For this exercise, 9 crystals of space group R3m that contain sulfur were calculated with PBE+D3(BJ) in CP2K, and the table gives their lattice parameter a, elastic constant C11 and elastic constant C13.

```
crystal   a (Å)  C11 (GPa)  C13 (GPa)
GaInS2   3.7229         92       12.2
Al2SeS   3.6367        106       12.3
In2SeS   3.9685         70       15.4
LiAlS2   3.7394         97       23.9
BiSbS3   3.9680        102       25.0
Mg2SeS   4.1120         78       36.6
Cd2SeS   4.2428         79       39.4
Zn2SeS   3.9109        117       41.4
ZnHgS2   3.9790         92       46.8
```

On the whole, a higher elastic constant C13 goes with a larger lattice parameter a in this table. Not every pair follows this. Although Zn2SeS has a higher elastic constant C13 than In2SeS (41.4 GPa against 15.4 GPa), its lattice parameter a is smaller (3.9109 Å against 3.9685 Å). The elastic constant C13 ranges from 12.2 GPa for GaInS2 up to 46.8 GPa for ZnHgS2.